For this table we took 15 crystals that contain hafnium and ran PET-OMat-S calculations in UPET 0.3.1 to get their Poisson's ratio and density.

<table>
<tr><th>crystal</th><th>Poisson's ratio</th><th>density (g/cm³)</th></tr>
<tr><td>HfTaC2 (P4/mmm)</td><td>0.21</td><td>13.5</td></tr>
<tr><td>Zr2HfCN2 (P-3m1)</td><td>0.23</td><td>9.0</td></tr>
<tr><td>Zr2Hf2TiN5 (R-3m)</td><td>0.25</td><td>9.5</td></tr>
<tr><td>Hf5TiN6 (P2/m)</td><td>0.26</td><td>12.5</td></tr>
<tr><td>HfVN2 (P4/mmm)</td><td>0.27</td><td>10.2</td></tr>
<tr><td>ZrHfTi2N4 (Cmmm)</td><td>0.28</td><td>8.0</td></tr>
<tr><td>ZrHf2W3N6 (P-6)</td><td>0.28</td><td>12.7</td></tr>
<tr><td>Ca2HfPtO6 (C2/m)</td><td>0.30</td><td>7.4</td></tr>
<tr><td>HfTiPb2N4 (Cm)</td><td>0.31</td><td>8.4</td></tr>
<tr><td>HfNbO4 (P2_1)</td><td>0.31</td><td>8.1</td></tr>
<tr><td>Hf3VO8 (Cmmm)</td><td>0.32</td><td>9.4</td></tr>
<tr><td>Hf4TiB5 (Immm)</td><td>0.32</td><td>9.9</td></tr>
<tr><td>HfAlSiC (R3m)</td><td>0.34</td><td>7.0</td></tr>
<tr><td>HfGe5Pb4 (I-4)</td><td>0.37</td><td>7.0</td></tr>
<tr><td>HfGe2Sn (P-4m2)</td><td>0.44</td><td>6.2</td></tr>
</table>

Looking down the density column, HfTaC2 came out on top with 13.5 g/cm³, while HfGe2Sn was at the other end with 6.2 g/cm³. When we lined up Poisson's ratio against density, the crystals with a higher Poisson's ratio mostly had a lower density, though not in every case. Hf4TiB5 and ZrHfTi2N4 were among the cases that broke the trend. With 0.32, Hf4TiB5 had a Poisson's ratio that was higher than the 0.28 of ZrHfTi2N4, and still its density of 9.9 g/cm³ was higher than the 8.0 g/cm³ of ZrHfTi2N4. Likewise, when we put ZrHf2W3N6 next to Zr2HfCN2, ZrHf2W3N6 had the higher Poisson's ratio at 0.28 compared with 0.23, but for density it was the other way round from what the trend suggested, with 12.7 g/cm³ for ZrHf2W3N6 being higher than 9.0 g/cm³ for Zr2HfCN2.